We report the calculated longitudinal speed of sound and volume per atom of 10 crystals of four elements. All values come from Stillinger-Weber runs in LAMMPS.

```
crystal             longitudinal speed of sound (km/s)  volume per atom (Å³)
Zn5CdTe3Se3 (Cm)                                 4.347                  26.4
Hg5TeSe2S2 (C222)                                3.172                  27.9
Zn2CdHgTe4 (P-42m)                               3.353                  31.0
Zn2Cd2SeS3 (R3m)                                 5.037                  22.8
Zn3Cd4HgTe8 (C2)                                 3.446                  31.7
Hg4Te2SeS (Pm)                                   2.982                  29.9
Zn8Te4SeS3 (I-4m2)                               5.051                  24.6
CdHgTeSe (I-4m2)                                 3.239                  30.8
Cd2HgSeS2 (I-4m2)                                4.117                  25.8
Cd2Hg2Te3Se (Cm)                                 3.147                  32.3
```

The largest volume per atom belongs to Cd2Hg2Te3Se (32.3 Å³), the smallest to Zn2Cd2SeS3 (22.8 Å³). A larger volume per atom mostly goes with a lower longitudinal speed of sound. Zn3Cd4HgTe8 departs from this trend: its volume per atom of 31.7 Å³ exceeds the 27.9 Å³ of Hg5TeSe2S2, yet its longitudinal speed of sound of 3.446 km/s is higher than the 3.172 km/s of Hg5TeSe2S2. The comparison of Zn2CdHgTe4 with Hg4Te2SeS shows the same kind of deviation, as Zn2CdHgTe4 has a larger volume per atom, 31.0 Å³ compared with 29.9 Å³, and nevertheless a higher longitudinal speed of sound, 3.353 km/s compared with 2.982 km/s. The 7 crystals that contain mercury have a mean volume per atom of 29.9 Å³, the others one of 24.6 Å³.